### Calculated density and mean nearest-neighbour distance for crystals of three elements

LDA calculations in Quantum ESPRESSO 7.5 supply the density and mean nearest-neighbour distance for the 9 crystals of three elements of this table. The mean atomic mass is derived from the formula alone.

| crystal | structure | density (g/cm³) | mean atomic mass (u) | mean nearest-neighbour distance (Å) |
|---|---|---|---|---|
| VOF | P2_1/c | 4.95 | 29 | 1.978 |
| TlCu4S3 | P4/mmm | 7.19 | 69 | 2.396 |
| LiCu2Ge | Heusler | 7.33 | 52 | 2.477 |
| CsKO | half-Heusler | 4.41 | 63 | 2.843 |
| Sr2TiO4 | I4/mmm | 5.27 | 41 | 2.073 |
| LaPd2As2 | I4/mmm | 8.92 | 100 | 2.652 |
| FeCoB | Ima2 | 8.39 | 42 | 2.084 |
| Hf3Si3As8 | Imm2 | 6.89 | 87 | 2.458 |
| Cd2IBr3 | P-6m2 | 4.81 | 99 | 2.676 |

LaPd2As2 has the highest density in the table (8.92 g/cm³). The lowest belongs to CsKO (4.41 g/cm³). Across these crystals, the mean nearest-neighbour distance gives no clear guide to the density.